### Comparing minimum direct gap, volume per atom and density across crystals of three elements

I calculated the minimum direct gap, volume per atom and density of 20 crystals of three elements with r2SCAN+rVV10. The program used was VASP 6.6.1. The results are collected in the table.

```
crystal,structure,minimum direct gap (eV),volume per atom (Å³),density (g/cm³)
CuBiO2,Pma2,1.236,16.29,7.8
SnSeS,P6_3mc,1.334,24.78,5.1
ZrSeS,P3m1,1.559,24.25,4.6
GaBP2,P3m1,1.326,15.66,3.8
InH2N,P3m1,2.240,12.78,4.3
Ga3Sb2P,Imm2,0.526,25.42,5.3
TaSbO5,I4mm,2.523,18.34,5.0
GeSnC2,P-6m2,1.575,17.13,5.2
InBN2,Cmm2,0.343,13.84,4.6
ZrSnS4,P2/m,0.976,23.10,4.1
MgTiN2,R-3m,1.698,9.73,4.3
CaClF,P4/nmm,6.268,16.85,3.1
LaTeCl,P6_3mc,2.676,33.47,5.0
BiSBr,Pnma,2.331,27.37,6.5
CdTiO3,Pna2_1,2.662,10.98,6.3
GeSb2S4,R3m,0.241,23.25,4.5
PtSn3S8,C2/m,1.368,22.04,5.1
Mg3ZnSe4,Cmmm,1.166,19.85,4.7
CdHgI4,P-4m2,1.858,40.76,5.6
SiSnC2,P-4m2,2.338,12.88,5.5
```

Knowing the density of a crystal in this table does not help much to guess its minimum direct gap. The table spans values of the minimum direct gap from 0.241 eV to 6.268 eV. The top value is found for CaClF. The bottom value is found for GeSb2S4.